**Results for films that contain strontium: band gap, mean nearest-neighbour distance and surface energy**

This table summarises the band gap, mean nearest-neighbour distance and surface energy of 11 films that contain strontium. Each value comes from a PBEsol calculation run in GPAW 26.7.0.

| crystal | crystal structure | film | band gap (eV) | mean nearest-neighbour distance (Å) | surface energy (J/m²) |
|---|---|---|---|---|---|
| Ba4Sr(100) | I4/m | 5.4 Å | 0.0 | 4.2709 | 0.39 |
| SrAs(10-10) | P-62m | 14.3 Å | 0.0 | 2.8138 | 0.88 |
| SrAlGa(11-20) | P-6m2 | 6.6 Å | 0.0 | 2.8103 | 1.04 |
| SrPd2As2(100) | I4/mmm | 6.5 Å | 0.0 | 2.6093 | 0.92 |
| SrAl2Si2(11-20) | P-3m1 | 6.3 Å | 0.0 | 2.6092 | 0.95 |
| SrCu2Ge2(100) | I4/mmm | 4.2 Å | 0.0 | 2.5272 | 1.06 |
| BaSrF4(100) | P4/nmm | 8.4 Å | 5.6 | 2.4849 | 0.48 |
| SrCo2Ge2(101) | I4/mmm | 7.5 Å | 0.0 | 2.3719 | 1.33 |
| SrCaF4(101) | P4/mmm | 6.5 Å | 6.4 | 2.3674 | 0.37 |
| Sr2TiO4(001) | I4/mmm | 12.5 Å | 2.0 | 2.1218 | 0.72 |
| SrB6(110) | Pm-3m | 8.9 Å | 0.0 | 1.8672 | 3.04 |

The surface energy ranges from 0.37 J/m² for SrCaF4(101) to 3.04 J/m² for SrB6(110). Sorting the table by band gap shows the surface energy generally decreasing, with some exceptions. The tendency does not hold for Sr2TiO4(001) and Ba4Sr(100). The band gap is 2.0 eV for Sr2TiO4(001) and 0.0 eV for Ba4Sr(100), while the surface energy is 0.72 J/m² and 0.39 J/m² respectively, so the surface energy of Sr2TiO4(001) is higher.